## Table of elastic constant C12, density and Debye temperature for crystals that contain germanium

Calculations with PBEsol in Quantum ESPRESSO supplied the elastic constant C12, density and Debye temperature shown below for 12 crystals that contain germanium.

| crystal | C12 (GPa) | density (g/cm³) | elastic Debye temperature (K) |
|---|---|---|---|
| Al2GeSe (I-42d) | 48.85 | 3.6 | 338.6 |
| CaGeO3 (R-3c) | 69.49 | 3.8 | 411.4 |
| MgAl2GeN4 (I-4) | 144.79 | 3.9 | 759.1 |
| TiSi4GeN8 (F-43m) | 199.32 | 4.6 | 971.9 |
| SiGeSn2 (P-4m2) | 25.00 | 5.0 | 278.6 |
| Ge2SeS (R-3m) | 27.99 | 5.3 | 377.0 |
| LaAlGe (I4_1md) | 55.54 | 5.8 | 351.0 |
| MgIn2GeN4 (I-4) | 121.80 | 5.9 | 473.7 |
| SrGeO3 (cubic perovskite) | 112.00 | 6.3 | 667.4 |
| GeTe (rock salt) | -2.25 | 6.5 | 295.7 |
| GeSnTe2 (P4/mmm) | 57.34 | 6.5 | 254.9 |
| Hf2SiGeO8 (I-4) | 194.82 | 8.1 | 551.3 |

The elastic constant C12 ranges from -2.25 GPa for GeTe to 199.32 GPa for TiSi4GeN8. On the whole, the Debye temperature is higher where the elastic constant C12 is higher. One exception is GeSnTe2: its elastic constant C12 of 57.34 GPa is higher than the 27.99 GPa of Ge2SeS, but its Debye temperature, 254.9 K, is lower than that of Ge2SeS, 377.0 K. Crystals that contain nitrogen, 3 in number, show a mean elastic constant C12 of 155.30 GPa, compared with 65.42 GPa for the rest.